Distance to the site's neighbours and change in volume per atom of point defects in crystals that contain silicon

I ran 11 point defects in crystals that contain silicon through UPET at the PET-OMat-S level. The table gives their distance to the site's neighbours and change in volume per atom.

```
crystal,crystal structure,defect,mean distance to neighbours (Å),change in volume (%)
SiGe,P-6m2,"B-doped, cell of 32 atoms",2.1314,-2.77
TiSi2,Fddd,"Mn-doped, cell of 36 atoms",2.6322,-1.47
Si5Ge,Imm2,"P-doped, cell of 30 atoms",2.3797,-0.52
Si4SnC5,P3m1,"In-doped, cell of 40 atoms",2.1419,-0.04
Si5Ge7,C2,6.67% Ga,2.4381,0.58
Zr2Si,I4/mcm,"Al-doped, cell of 24 atoms",2.8333,0.88
TaSi2,P6_422,16.7% Ge,2.8903,1.94
Co2PdPtSi2,P-4m2,"In-doped, cell of 24 atoms",2.7009,1.99
HfTiSi4,Amm2,25% Ga,2.6964,2.19
CoCuSi2,Pmc2_1,25% Pt,2.4655,4.44
PtSi,Pnma,25% Sb,2.8457,10.39
```

Of all these crystals, PtSi with 25% Sb has the largest change in volume per atom and B-doped SiGe the smallest. The values are 10.39 % and -2.77 %. There is a rough trend. A larger distance to the site's neighbours mostly comes with a larger change in volume per atom. It doesn't hold for every pair. Al-doped Zr2Si has a distance to the site's neighbours of 2.8333 Å and CoCuSi2 with 25% Pt one of 2.4655 Å. Still, the change in volume per atom of Al-doped Zr2Si (0.88 %) is smaller than that of CoCuSi2 with 25% Pt (4.44 %). Al-doped Zr2Si and PtSi with 25% Sb have nearly the same distance to the site's neighbours, 2.8333 Å and 2.8457 Å. Their changes in volume per atom differ clearly: 0.88 % against 10.39 %. The mean change in volume per atom is -0.90 % for the 3 crystals that contain germanium. For all others it is 2.54 %.